## Calculated mean nearest-neighbour distance, density and formation energy of crystals of space group P4/mmm

Below, 7 crystals of space group P4/mmm are listed together with their mean nearest-neighbour distance, density and formation energy. All values were computed in UPET 0.3.1 with PET-OMat-S.

| crystal | mean nearest-neighbour distance (Å) | density (g/cm³) | formation energy (eV/atom) |
|---|---|---|---|
| GaCo2NiN | 2.029 | 8.2 | −0.159 |
| Ge2SnTe3 | 3.025 | 6.2 | −0.130 |
| Co5NiCu2 | 2.473 | 9.0 | 0.090 |
| CuW | 2.665 | 14.6 | 0.367 |
| AuAs3 | 2.674 | 8.6 | 0.106 |
| Hf2Fe4SnC | 2.540 | 11.2 | 0.371 |
| TaAl6W | 2.767 | 7.0 | −0.047 |

No crystal in the table exceeds the formation energy of Hf2Fe4SnC (0.371 eV/atom), and none falls below that of GaCo2NiN (−0.159 eV/atom). A higher density is, for most entries, accompanied by a higher formation energy. Compared with Ge2SnTe3, GaCo2NiN combines a higher density (8.2 g/cm³ versus 6.2 g/cm³) with a lower formation energy (−0.159 eV/atom versus −0.130 eV/atom), contrary to the tendency stated above.